For a first look at crystals of four elements, the table shows the band gap and effective electron mass of 6 of them, as calculated with MS1 in VASP 6.6.1. The crystal structures themselves come from an earlier relaxation with r2SCAN, a separate method. You do not need a calculation for the mean atomic mass: it comes straight from the formula.

| crystal | band gap (eV) | mean atomic mass (u) | electron mass (mₑ) |
|---|---|---|---|
| CaMgC2O6 (R-3) | 5.867 | 18 | 2.1 |
| CaZnC2O6 (R-3) | 4.713 | 23 | 1.0 |
| CaCdC2O6 (R-3) | 4.230 | 27 | 0.9 |
| B5SbAsP3 (R3m) | 0.446 | 34 | 0.3 |
| Al5SbAsP3 (R3m) | 0.521 | 42 | 0.3 |
| AlGa4P4N (R3m) | 0.634 | 44 | 0.2 |

The band gap runs from 0.446 eV for B5SbAsP3 up to 5.867 eV for CaMgC2O6. There is a tendency here: a larger band gap usually goes along with a larger effective electron mass. AlGa4P4N and B5SbAsP3 go against this. With 0.634 eV, AlGa4P4N has the larger band gap (for B5SbAsP3 it is 0.446 eV), but the effective electron mass of AlGa4P4N, 0.2 mₑ, is smaller than that of B5SbAsP3, 0.3 mₑ.